### Sulfur-doped crystals, calculated distance to the site's neighbours, change in volume per atom and substitution energy

Calculations with SevenNet-0 in SevenNet 0.13.0 were carried out for 11 sulfur-doped crystals. The table lists the resulting distance to the site's neighbours, change in volume per atom and substitution energy.

| crystal | crystal structure | defect | mean distance to neighbours (Å) | change in volume (%) | substitution energy (eV) |
|---|---|---|---|---|---|
| ZrSe2 | Pca2_1 | S-doped, cell of 24 atoms | 2.74 | -0.93 | -0.241 |
| In3Sb2P | P3m1 | S-doped, cell of 24 atoms | 2.68 | -1.77 | -0.789 |
| Ga2AsP | R3m | S-doped, cell of 32 atoms | 2.46 | -0.71 | -0.431 |
| ZrHfTiN3 | Imm2 | S-doped, cell of 30 atoms | 2.43 | 2.53 | 1.695 |
| AlInSbP | P-4m2 | S-doped, cell of 32 atoms | 2.43 | -0.40 | -0.590 |
| LiNbO3 | R-3 | S-doped, cell of 40 atoms | 2.42 | 2.70 | 2.922 |
| CaCuP | P6_3/mmc | S-doped, cell of 24 atoms | 2.37 | -0.20 | -0.562 |
| Ge5SnN8 | R-3m | S-doped, cell of 28 atoms | 2.37 | 5.49 | 0.594 |
| GaAgO2 | R-3m | S-doped, cell of 28 atoms | 2.35 | 3.82 | 2.362 |
| Ge3N4 | I-43d | S-doped, cell of 28 atoms | 2.26 | 4.08 | 1.398 |
| CaCuF4 | I4/mcm | S-doped, cell of 24 atoms | 2.09 | 3.53 | 4.067 |

In most cases, the crystals with the higher substitution energy also showed the larger change in volume per atom. Against the tendency, S-doped LiNbO3 shows a higher substitution energy than S-doped Ge5SnN8 (2.922 eV vs. 0.594 eV), while its change in volume per atom is smaller (2.70 % vs. 5.49 %). All defects were neutral, and their energies referred to atoms exchanged with the pure elements.